Hafnium vacancies: maximum atomic spin moment, defect formation energy and gap between filled and empty levels

The maximum atomic spin moment, defect formation energy and gap between filled and empty levels given here for 9 hafnium vacancies are computed values. They come from r2SCAN calculations carried out with GPAW.

| crystal | crystal structure | defect | max. spin moment of an atom (μB) | defect formation energy (eV) | gap between filled and empty levels (eV) |
|---|---|---|---|---|---|
| ZrHf2TiO8 | P-42m | Hf vacancy, cell of 23 atoms | 0.39 | 17.78 | 0.000 |
| HfSiC2 | R3m | Hf vacancy, cell of 27 atoms | 0.26 | 7.49 | 0.000 |
| Hf2GeSnO8 | Pmmm | Hf vacancy (site 2 of 3), cell of 23 atoms | 0.39 | 17.92 | 0.000 |
| Hf2SiGeO8 | I-4 | Hf vacancy (site 1 of 2), cell of 23 atoms | 0.46 | 17.82 | 0.198 |
| HfTiO4 | P2_12_12 | Hf vacancy, cell of 23 atoms | 0.48 | 17.27 | 0.648 |
| ZrHfO4 | I4_1/a | Hf vacancy, cell of 23 atoms | 0.49 | 17.11 | 0.705 |
| Mg2Hf3O8 | P6_3mc | Hf vacancy, cell of 25 atoms | 0.45 | 14.73 | 0.904 |
| HfO2 | P4_2/nmc | Hf vacancy, cell of 23 atoms | 0.49 | 16.87 | 0.995 |
| ZrHf3O8 | P-42m | Hf vacancy (site 1 of 2), cell of 23 atoms | 0.49 | 16.92 | 1.005 |

The gap between filled and empty levels generally increases with the maximum atomic spin moment. This holds for most, though not necessarily all, of the crystals. The trend does not hold for the Hf vacancy in HfTiO4 and the Hf vacancy in Mg2Hf3O8. The Hf vacancy in HfTiO4 has a larger maximum atomic spin moment than the Hf vacancy in Mg2Hf3O8 (0.48 μB and 0.45 μB). Its gap between filled and empty levels of 0.648 eV is still smaller than the 0.904 eV of the Hf vacancy in Mg2Hf3O8.